**Overview of band gap and mean nearest-neighbour distance in sheets that contain tellurium**

For 9 sheets that contain tellurium, the band gap and mean nearest-neighbour distance were calculated with r2SCAN+D3(BJ)-ATM using the unnamed plane-wave code, and the results are given below.

| crystal | form | band gap (eV) | mean nearest-neighbour distance (Å) |
|---|---|---|---|
| GaTeCl | 3 layers | 2.605 | 2.33 |
| GaInTeS | turned 180°, S over a hollow | 1.367 | 2.59 |
| WTeS | single layer | 1.334 | 2.52 |
| GeBiTe3 | 3 layers | 0.855 | 2.67 |
| Ga2TeSe | 4 layers | 0.636 | 2.50 |
| GaSbTe2Se | single layer | 0.000 | 2.81 |
| PtTeSe | 3 layers | 0.000 | 2.60 |
| ZrTiTe4 | single layer | 0.000 | 2.81 |
| SnTeS | single layer | 0.000 | 2.73 |

Almost the same mean nearest-neighbour distance (2.59 Å for GaInTeS, 2.60 Å for PtTeSe) goes with a clearly different band gap (1.367 eV against 0.000 eV). In this table, the band gap tends to fall as the mean nearest-neighbour distance rises. Compare GaInTeS and Ga2TeSe: the mean nearest-neighbour distance is 2.59 Å for GaInTeS and 2.50 Å for Ga2TeSe, yet the band gap of GaInTeS, 1.367 eV, is larger than that of Ga2TeSe, 0.636 eV.